The table below lists the elastic constant C12, maximum zone-centre phonon frequency without LO shift, elastic constant C13 and elastic constant C44 of 12 crystals of space group P3m1, all calculated with SevenNet-l3i5 in SevenNet.

| crystal | C12 (GPa) | max. phonon at Γ, no LO shift (cm⁻¹) | C13 (GPa) | C44 (GPa) |
|---|---|---|---|---|
| NbWSi3C5 | 115.3 | 859 | 123.08 | 27.72 |
| VWCN | 251.6 | 748 | 117.29 | 130.62 |
| ZrTaNb2N4 | 223.0 | 718 | 214.41 | 146.86 |
| ZrHfCO | 145.2 | 651 | 149.63 | 41.34 |
| Ti2NbP2C | 84.3 | 570 | 148.56 | 102.63 |
| MnZnO2 | 78.3 | 467 | 76.36 | 22.15 |
| MnFeNi | 126.6 | 411 | 103.19 | 111.78 |
| Ta2WMoP4 | 144.0 | 404 | 188.14 | 145.09 |
| Al3CoCu | 98.0 | 356 | 83.01 | 47.10 |
| MgZnCd2S4 | 45.3 | 345 | 39.45 | 15.33 |
| Zn6TeS5 | 49.9 | 319 | 41.39 | 16.87 |
| In3SbAs2 | 31.9 | 194 | 29.09 | 15.58 |

In terms of elastic constant C13, the table spans from In3SbAs2, at 29.09 GPa, up to ZrTaNb2N4, at 214.41 GPa. In most cases, a crystal with a higher elastic constant C13 than another also has a higher elastic constant C44. Among the departures from this tendency is ZrHfCO. Its elastic constant C13 of 149.63 GPa exceeds the 117.29 GPa of VWCN, whereas its elastic constant C44 (41.34 GPa) is lower than the 130.62 GPa found for VWCN.